**Calculated density of states near the Fermi level, volume per atom and Fermi velocity: crystals that contain germanium**

The table below collects the density of states near the Fermi level, volume per atom and Fermi velocity for 10 crystals that contain germanium, computed with PBE in GPAW.

```
crystal             DOS within 0.2 eV of the Fermi level (states/eV per atom)  volume per atom (Å³)  mean Fermi velocity (×10⁵ m/s)
MgSiGe (R3m)                                                             0.27                  20.4                            7.74
GaGe (NiAs type)                                                         0.46                  20.4                           11.16
TiVGe2 (R-3m)                                                            0.79                  16.6                            2.47
SrAlGe (P-6m2)                                                           0.42                  25.9                            5.98
GePb (zinc blende)                                                       0.18                  33.2                            7.92
HgGeBiSb (R3m)                                                           0.45                  35.2                            4.31
Ge2SnPb (Pmm2)                                                           0.20                  31.5                            5.34
TiGeSnC (P3m1)                                                           0.71                  18.9                            2.70
LiCd2Ge (F-43m)                                                          0.44                  20.0                            8.84
GeSn2Pb (P3m1)                                                           0.22                  34.6                            4.00
```

Of all the crystals here, HgGeBiSb gives the largest volume per atom, 35.2 Å³, and TiVGe2 the smallest volume per atom, 16.6 Å³. Broadly, crystals with a larger volume per atom have a lower density of states near the Fermi level, though not every pair follows this. Not every pair fits. With 35.2 Å³, HgGeBiSb has a larger volume per atom than MgSiGe (20.4 Å³), and still its density of states near the Fermi level of 0.45 states/eV per atom is higher than that of MgSiGe, 0.27 states/eV per atom. Measured volumes are usually a little smaller than those from PBE, so its densities are slightly too low.